We report the ionisation energy and band gap of 14 films with (11-20) faces, calculated at the PBE+D3 level with CP2K. The crystal structures had previously been relaxed with PBEsol.

| crystal | crystal structure | film | ionisation energy (eV) | band gap (eV) |
|---|---|---|---|---|
| Ge3Sn(11-20) | R3m | 8.3 Å, H-capped | 4.54 | 0.797 |
| Al2PN(11-20) | R3m | 10.3 Å | 4.91 | 0.806 |
| GaInSb2(11-20) | P3m1 | 8.9 Å | 4.68 | 0.947 |
| InAlN2(11-20) | P3m1 | 9.9 Å | 5.32 | 1.095 |
| CdHgTeSe(11-20) | R3m | 6.7 Å | 5.13 | 1.138 |
| Mg2ZnO3(11-20) | P-3m1 | 6.0 Å | 4.71 | 1.239 |
| Cd2TeSe(11-20) | R3m | 8.9 Å | 5.45 | 1.424 |
| AlInAsP(11-20) | P3m1 | 8.1 Å | 5.40 | 1.493 |
| Al2GaN3(11-20) | P3m1 | 4.7 Å | 5.25 | 1.513 |
| Mg2ZnS3(11-20) | P-3m1 | 7.3 Å | 5.33 | 1.638 |
| MgZnSe2(11-20) | – | 8 Å, Se at the surface | 6.00 | 2.292 |
| ZnS(11-20) | R3m | 5.7 Å | 5.99 | 2.786 |
| CsBrF6(11-20) | R-3 | 8.0 Å | 8.35 | 3.966 |
| CaLiAlF6(11-20) | P312 | 7.5 Å | 8.59 | 6.257 |

A larger band gap is, for the most part, accompanied by a higher ionisation energy. Comparing Mg2ZnO3(11-20) with InAlN2(11-20) illustrates a departure from the trend. With a band gap of 1.239 eV against 1.095 eV, Mg2ZnO3(11-20) might be expected to follow the pattern, yet its ionisation energy of 4.71 eV is lower than the 5.32 eV found for InAlN2(11-20). The highest ionisation energy in the table belongs to CaLiAlF6(11-20) (8.59 eV), and the lowest to Ge3Sn(11-20) (4.54 eV).